# Point defects in crystals that contain tin: change in volume per atom and distance to the site's neighbours

We calculated the change in volume per atom and distance to the site's neighbours of 15 point defects in crystals that contain tin with PBEsol, using VASP 6.6.1. The results are given in the table.

| crystal | crystal structure | defect | change in volume (%) | mean distance to neighbours (Å) |
|---|---|---|---|---|
| SnSe | rock salt | 25% Bi | 1.866 | 2.9941 |
| Sc2ZnSnO6 | R3 | 16.7% N | 1.696 | 2.1801 |
| Ge3Sn3N8 | P-6 | O-doped, cell of 28 atoms | 1.207 | 2.0154 |
| ZrSn3S8 | R-3m | 3.12% Sb | 0.780 | 2.9987 |
| Si4SnC5 | R3m | Ga-doped, cell of 40 atoms | 0.777 | 1.9990 |
| SiSn5C6 | P31m | B-doped, cell of 36 atoms | 0.762 | 2.1747 |
| HfSnO4 | Pmn2_1 | 6.25% N | 0.751 | 2.1259 |
| ZnSnSb2 | I-42d | 25% Ag | 0.626 | 2.6621 |
| SnPbTeSe | R3m | Br-doped, cell of 28 atoms | 0.318 | 3.2530 |
| GeSn | R-3m | 12.5% P | 0.115 | 2.5992 |
| CdSnS3 | R32 | Hf-doped, cell of 30 atoms | -0.378 | 2.5403 |
| Cu3Ag3Sn2 | Pm | 25% In | -0.616 | 2.8706 |
| SnPb5Se3S3 | Cm | P-doped, cell of 24 atoms | -1.123 | 2.8721 |
| SnSiO4 | Cmmm | Ga-doped, +2% biaxial strain in the (001) plane, cell of 24 atoms | -1.611 | 2.0051 |
| ZnSnO3 | R3c | Al-doped, cell of 40 atoms | -2.209 | 1.9611 |

The change in volume per atom and the distance to the site's neighbours show no clear relation in this table. Although ZrSn3S8 with 3.12% Sb and Ga-doped Si4SnC5 have similar changes in volume per atom, 0.780 % and 0.777 %, their distances to the site's neighbours of 2.9987 Å and 1.9990 Å are clearly different. At 1.866 %, the change in volume per atom of SnSe with 25% Bi is the largest in the set. The change in volume per atom of Al-doped ZnSnO3 is the smallest, at -2.209 %.